# Values of maximum atomic spin moment and gap between filled and empty levels for point defects in crystals that contain magnesium

This table contains calculated maximum atomic spin moment and gap between filled and empty levels for 8 point defects in crystals that contain magnesium. Method: r2SCAN+D3(BJ)-ATM. Code: the unnamed code. All calculations use structures previously relaxed with PBEsol.

```
crystal     crystal structure                                                                defect  max. spin moment of an atom (μB)  gap between filled and empty levels (eV)
Mg2VGaP4                  I-4                                          Ga vacancy, cell of 31 atoms                              1.01                                      0.02
Mg3ZnSi4N8                 P1                                      N interstitial, cell of 33 atoms                              0.20                                      1.13
MgZn4Cd3O8                 Cm                                                                25% Cu                              0.65                                      0.46
MgZn7O8                  Amm2                                            Ag-doped, cell of 32 atoms                              0.28                                      0.00
Sr2MgB2S6                C2/m                                             N-doped, cell of 33 atoms                              0.37                                      1.13
Mg3Zn2O5                 R-3m                                          Zn vacancy, cell of 39 atoms                              0.28                                      0.00
MgGeN2                 Pna2_1                             N vacancy (site 2 of 2), cell of 31 atoms                              0.09                                      0.61
MgZn3O4                    Cm  N-doped, −2.4% biaxial strain in the (11-20) plane, cell of 32 atoms                              0.54                                      0.67
```

Extremes of maximum atomic spin moment: maximum 1.01 μB (the Ga vacancy in Mg2VGaP4), minimum 0.09 μB (the N vacancy in MgGeN2). The data show no systematic dependence of gap between filled and empty levels on maximum atomic spin moment.